# Calculated density, density of states at the Fermi level and mean nearest-neighbour distance of crystals that contain carbon

Calculated values of density, density of states at the Fermi level and mean nearest-neighbour distance are reported here for 6 crystals that contain carbon. They were obtained with CP2K at the LDA level. The mean atomic mass listed in the table is not a calculated quantity but follows directly from the chemical formula.

| crystal | structure | density (g/cm³) | DOS at the Fermi level (states/eV per atom) | mean atomic mass (u) | mean nearest-neighbour distance (Å) |
|---|---|---|---|---|---|
| Si2GeC | R3m | 4.05 | 0.193 | 35.20 | 2.01 |
| V2CO | R-3m | 6.15 | 0.498 | 32.47 | 2.02 |
| Y6GaPbC2 | P4/mmm | 6.36 | 0.311 | 83.44 | 2.58 |
| GeSn2C | P-4m2 | 6.48 | 0.085 | 80.52 | 2.32 |
| SnPbCS | P3m1 | 6.73 | 0.028 | 92.50 | 2.35 |
| Sn3C5 | P-43m | 7.01 | 0.061 | 52.02 | 1.83 |

The values of density of states at the Fermi level span the interval between 0.028 states/eV per atom, for SnPbCS, and 0.498 states/eV per atom, for V2CO. In most cases, a crystal whose density is higher has a density of states at the Fermi level that is lower.

The trend does not hold for V2CO and Si2GeC. The density is higher for V2CO (6.15 g/cm³) than for Si2GeC (4.05 g/cm³), but the density of states at the Fermi level of V2CO, 0.498 states/eV per atom, is higher than the 0.193 states/eV per atom of Si2GeC. A mean density of states at the Fermi level of 0.058 states/eV per atom is found for the 3 crystals that contain tin, and a mean of 0.334 states/eV per atom for all others.